The following data cover 10 crystals of space group R-3m. For each, the table gives the formation energy, minimum optical phonon frequency, maximum zone-centre phonon frequency without LO shift and volume per atom, calculated with r2SCAN in the unnamed code.

| crystal | formation energy (eV/atom) | min. optical phonon at Γ (cm⁻¹) | max. phonon at Γ, no LO shift (cm⁻¹) | volume per atom (Å³) |
|---|---|---|---|---|
| InCuSe2 | −0.384 | 30.1 | 171.12 | 20.248 |
| K4PBr | −0.877 | 49.7 | 221.81 | 40.452 |
| LaY4N5 | −1.858 | 52.1 | 555.13 | 15.408 |
| YAgO2 | −2.491 | 88.9 | 609.33 | 16.490 |
| InCu3O2 | −0.511 | 62.0 | 620.61 | 15.742 |
| GaIn3Cd2O8 | −1.723 | 89.7 | 624.59 | 13.248 |
| YSc4N5 | −2.114 | 114.4 | 646.80 | 12.018 |
| GaAgO2 | −1.423 | 80.5 | 670.36 | 11.967 |
| ZrW3C4 | −0.125 | −73.2 | 674.01 | 10.926 |
| ThAl2C | 0.081 | −280.8 | 1041.99 | 19.585 |

As a rule, crystals with a higher minimum optical phonon frequency have a lower formation energy, though the tendency is not strict. GaAgO2 and LaY4N5 show an exception. The minimum optical phonon frequency is higher for GaAgO2 (80.5 cm⁻¹, against 52.1 cm⁻¹ for LaY4N5), yet the formation energy of GaAgO2 is higher: −1.423 eV/atom against −1.858 eV/atom. The highest minimum optical phonon frequency in the table belongs to YSc4N5 (114.4 cm⁻¹). The lowest minimum optical phonon frequency belongs to ThAl2C (−280.8 cm⁻¹).

Where the table below lists a negative phonon frequency, read it as an imaginary frequency. The structure in that row is therefore not stable in this form.